# Crystals of space group Cm: minimum direct gaps

For 7 crystals of space group Cm, minimum direct gaps were calculated with GPAW with local orbitals at the LDA level, and the results are collected below. Before these calculations, all structures were relaxed with PBE. Only the mean atomic mass does not come from the calculations, since it follows directly from the formula.

<table>
<tr><th>crystal</th><th>mean atomic mass (u)</th><th>minimum direct gap (eV)</th></tr>
<tr><td>Al5InP6</td><td>36</td><td>1.80</td></tr>
<tr><td>Al5InSb6</td><td>82</td><td>0.66</td></tr>
<tr><td>Sc2In3BN6</td><td>44</td><td>1.03</td></tr>
<tr><td>Y2SiGeO7</td><td>36</td><td>4.18</td></tr>
<tr><td>Al5InAs6</td><td>58</td><td>0.99</td></tr>
<tr><td>Ga2In3BN6</td><td>48</td><td>0.43</td></tr>
<tr><td>Y2In3BN6</td><td>51</td><td>0.45</td></tr>
</table>

As a rule, a larger minimum direct gap goes along with a lower mean atomic mass in this table. Against this trend, Al5InSb6 has a larger minimum direct gap than Ga2In3BN6 (0.66 eV and 0.43 eV), but its mean atomic mass of 82 u is higher than the 48 u of Ga2In3BN6. Along Al5InP6 1.80 eV, Al5InAs6 0.99 eV, Al5InSb6 0.66 eV, one element is replaced by the next one down its group, and the minimum direct gap goes down at each step. The largest minimum direct gap in the table belongs to Y2SiGeO7, at 4.18 eV, and the smallest to Ga2In3BN6, at 0.43 eV. Averaged over the 3 crystals that contain boron, the minimum direct gap is 0.64 eV, compared with 1.91 eV for all others.